### Calculated surface energy, ionisation energy and mean nearest-neighbour distance for films with (11-20) faces

For each of 8 films with (11-20) faces, the following table gives the surface energy, ionisation energy and mean nearest-neighbour distance as calculated with PBE+D3(BJ) in SIESTA.

| crystal | crystal structure | film | surface energy (J/m²) | ionisation energy (eV) | mean nearest-neighbour distance (Å) |
|---|---|---|---|---|---|
| SrCaF4(11-20) | R-3m | 5.9 Å | 0.866 | 5.9 | 2.35 |
| CdHgS2(11-20) | P3m1 | 6.3 Å | 0.483 | 5.9 | 2.52 |
| AlGaSbAs(11-20) | P3m1 | 6.3 Å | 0.699 | 4.9 | 2.53 |
| Ba2SO(11-20) | R-3m | 4.1 Å | 0.626 | 3.2 | 2.58 |
| CdSe(11-20) | wurtzite | 6.4 Å | 0.461 | 5.9 | 2.64 |
| ZnCdTe2(11-20) | R3m | 9.0 Å | 0.422 | 5.2 | 2.69 |
| Ag2BrCl(11-20) | R-3m | 5.9 Å | 0.569 | 5.4 | 2.77 |
| HgCdTe2(11-20) | R3m | 6.9 Å | 0.409 | 4.9 | 2.81 |

With 2.81 Å, HgCdTe2(11-20) shows the largest mean nearest-neighbour distance in the table, while the smallest mean nearest-neighbour distance, 2.35 Å, belongs to SrCaF4(11-20). Moving to entries with a larger mean nearest-neighbour distance, one usually finds that the surface energy is lower. This does not hold for Ba2SO(11-20) compared with CdHgS2(11-20). With a larger mean nearest-neighbour distance, 2.58 Å versus 2.52 Å, Ba2SO(11-20) nonetheless has a higher surface energy, 0.626 J/m² versus 0.483 J/m². Ag2BrCl(11-20) and CdSe(11-20) provide a further exception: with 2.77 Å, the mean nearest-neighbour distance of Ag2BrCl(11-20) is larger than the 2.64 Å of CdSe(11-20), while the surface energy of Ag2BrCl(11-20), at 0.569 J/m², is higher than that of CdSe(11-20) (0.461 J/m²). For CdHgS2(11-20) and AlGaSbAs(11-20), the mean nearest-neighbour distance is nearly identical (2.52 Å and 2.53 Å), whereas the surface energy differs markedly (0.483 J/m² and 0.699 J/m²).